CP2K 2026.2 calculations at the PBE+D4 level supplied the band gaps of the 20 crystals of two elements collected here. All geometries had first been relaxed with PBEsol, a different method from the one used here. Unlike the other columns, the mean atomic mass comes straight from the formula rather than from the calculations.

```
crystal,band gap (eV),mean atomic mass (u)
InAs (wurtzite),0.0,94.87
InAg4 (P-6m2),0.0,109.26
InN (rock salt),0.0,64.41
Ag2Te (P2_1/c),0.0,114.45
InAs (zinc blende),0.0,94.87
CaN2 (I4/mmm),0.0,22.70
Ag2O (Pn-3m),0.0,77.25
CaSi2 (CdI2 type),0.0,32.08
ZnSe2 (Pa-3),0.7,74.44
K2S3 (Cmc2_1),1.3,34.88
GaP (zinc blende),1.6,50.35
ZnS (R3m),2.2,48.72
SiC (P6_3mc),2.4,20.05
KC (I4_1/acd),3.3,25.55
NaC (I4_1/acd),3.4,17.50
MgH2 (rutile),3.8,8.77
AlN (rock salt),4.6,20.49
SiO2 (rutile),5.1,20.03
NaCl (rock salt),5.1,29.22
SiO2 (C222_1),6.3,20.03
```

As a rule, though not without exceptions, the mean atomic mass is lower where the band gap is larger. One pair that goes against it is GaP and CaN2. Although GaP has the larger band gap, 1.6 eV compared with 0.0 eV, its mean atomic mass of 50.35 u is higher than the 22.70 u of CaN2. Among the 4 crystals that contain indium, the mean band gap is 0.0 eV, compared with 2.5 eV among the others.